The maximum gap near the Fermi level and maximum atomic spin moment of point defects in crystals that contain oxygen

What follows is a table of maximum gap near the Fermi level and maximum atomic spin moment for 14 point defects in crystals that contain oxygen, all of it calculated with PBE in SIESTA 5.4.2. I used crystal structures that had already been relaxed with PBEsol.

```json
[
  {"crystal": "LiInO2", "crystal structure": "I4_1/amd", "defect": "Li vacancy, +1.2% biaxial strain in the (001) plane, cell of 31 atoms", "max. gap near the Fermi level (eV)": 1.8, "max. spin moment of an atom (μB)": 0.161},
  {"crystal": "LaYAl2O6", "crystal structure": "R32", "defect": "Y vacancy, cell of 39 atoms", "max. gap near the Fermi level (eV)": 4.6, "max. spin moment of an atom (μB)": 0.267},
  {"crystal": "MgZnO2", "crystal structure": "P3m1", "defect": "Mg vacancy, +2% biaxial strain in the (0001) plane, cell of 35 atoms", "max. gap near the Fermi level (eV)": 2.0, "max. spin moment of an atom (μB)": 0.325},
  {"crystal": "LaYO3", "crystal structure": "P3m1", "defect": "Y vacancy, cell of 29 atoms", "max. gap near the Fermi level (eV)": 4.1, "max. spin moment of an atom (μB)": 0.383},
  {"crystal": "HfCdB2O6", "crystal structure": "R-3", "defect": "Ag-doped, cell of 40 atoms", "max. gap near the Fermi level (eV)": 3.4, "max. spin moment of an atom (μB)": 0.424},
  {"crystal": "BaLaAlO4", "crystal structure": "I4mm", "defect": "Al vacancy, cell of 34 atoms", "max. gap near the Fermi level (eV)": 2.9, "max. spin moment of an atom (μB)": 0.487},
  {"crystal": "Zr3HfO8", "crystal structure": "P-4m2", "defect": "12.5% N", "max. gap near the Fermi level (eV)": 1.2, "max. spin moment of an atom (μB)": 0.671},
  {"crystal": "BAsO4", "crystal structure": "I-4", "defect": "B vacancy, cell of 29 atoms", "max. gap near the Fermi level (eV)": 2.9, "max. spin moment of an atom (μB)": 0.679},
  {"crystal": "NaAlH2CO5", "crystal structure": "Imma", "defect": "N-doped, cell of 40 atoms", "max. gap near the Fermi level (eV)": 3.8, "max. spin moment of an atom (μB)": 0.703},
  {"crystal": "LiTaO3", "crystal structure": "R3c", "defect": "16.7% N", "max. gap near the Fermi level (eV)": 1.8, "max. spin moment of an atom (μB)": 0.757},
  {"crystal": "NiO", "crystal structure": "R-3m", "defect": "O vacancy, cell of 27 atoms", "max. gap near the Fermi level (eV)": 0.5, "max. spin moment of an atom (μB)": 1.325},
  {"crystal": "Mn3Zn2O8", "crystal structure": "P6_3mc", "defect": "Zn interstitial, cell of 27 atoms", "max. gap near the Fermi level (eV)": 0.4, "max. spin moment of an atom (μB)": 2.433},
  {"crystal": "Mn2In2O7", "crystal structure": "Fd-3m", "defect": "Mn vacancy, cell of 43 atoms", "max. gap near the Fermi level (eV)": 0.3, "max. spin moment of an atom (μB)": 2.759},
  {"crystal": "Cu2O", "crystal structure": "Pn-3m", "defect": "Mn-doped, cell of 24 atoms", "max. gap near the Fermi level (eV)": 0.3, "max. spin moment of an atom (μB)": 3.918}
]
```

The maximum atomic spin moment and the maximum gap near the Fermi level largely move against each other: the larger the one, the smaller the other, as a rule. The rule does not hold for N-doped NaAlH2CO5 compared with the Li vacancy in LiInO2. Its maximum atomic spin moment is larger (0.703 μB versus 0.161 μB), but its maximum gap near the Fermi level is larger (3.8 eV versus 1.8 eV).